For 11 single layers, the mean nearest-neighbour distance, ionisation energy and electron affinity were calculated with PBEsol, using GPAW, and are collected in the following table.

| crystal | mean nearest-neighbour distance (Å) | ionisation energy (eV) | electron affinity (eV) |
|---|---|---|---|
| ZrHfSnS6 | 2.514 | 6.5 | 5.49 |
| TiPtSe2S2 | 2.394 | 5.3 | 5.13 |
| Bi4Se5S | 2.869 | 5.9 | 5.11 |
| FePTe3 | 2.453 | 4.7 | 4.68 |
| Bi4Sb2Te6S3 | 2.881 | 5.3 | 4.62 |
| Pt2Se3S | 2.446 | 5.8 | 4.41 |
| GeSnSb4Te6Se2 | 2.889 | 4.9 | 4.36 |
| AlB3P2N2 | 1.614 | 5.3 | 3.75 |
| W3Te4S2 | 2.536 | 4.9 | 3.59 |
| Ge4Te2SeS | 2.555 | 4.2 | 3.38 |
| Pb8SeS7 | 2.674 | 4.4 | 2.95 |

Within this table, the mean nearest-neighbour distance gives no clear indication of the ionisation energy.